Calculated density of states near the Fermi level and maximum shift of a host atom for nitrogen interstitials

The table below lists density of states near the Fermi level and maximum shift of a host atom for 7 nitrogen interstitials. These are calculated values, obtained with PBEsol using Quantum ESPRESSO.

```
crystal  crystal structure                                                                     defect  DOS within 0.4 eV of the Fermi level (states/eV per atom)  max. shift of a host atom (Å)
Zr2SeC                R-3m                                           N interstitial, cell of 29 atoms                                                        0.3                           0.61
VC               rock salt                                           N interstitial, cell of 33 atoms                                                        0.5                           0.28
NbC              rock salt                                           N interstitial, cell of 55 atoms                                                        0.4                           0.25
Ru                     fcc                                           N interstitial, cell of 28 atoms                                                        1.0                           0.10
ScN              rock salt                                           N interstitial, cell of 33 atoms                                                        0.2                           0.60
TaC                 I4/mmm  N interstitial, −1.6% biaxial strain in the (001) plane, cell of 33 atoms                                                        0.3                           0.24
MnCoNi6             P4/mmm                                           N interstitial, cell of 33 atoms                                                        1.2                           0.10
```

If you compare densities of states near the Fermi level and maximum shifts of a host atom, the crystals with the higher densities of states near the Fermi level mostly have the smaller maximum shifts of a host atom. The trend does not hold everywhere. The N interstitial in VC has a higher density of states near the Fermi level than the N interstitial in TaC (0.5 states/eV per atom vs. 0.3 states/eV per atom), and still its maximum shift of a host atom (0.28 Å) is larger than that of the N interstitial in TaC (0.24 Å). Looking at the density of states near the Fermi level, the range runs from 0.2 states/eV per atom for the N interstitial in ScN up to 1.2 states/eV per atom for the N interstitial in MnCoNi6. The 4 crystals that contain carbon have a mean density of states near the Fermi level of 0.4 states/eV per atom, while the rest average 0.8 states/eV per atom.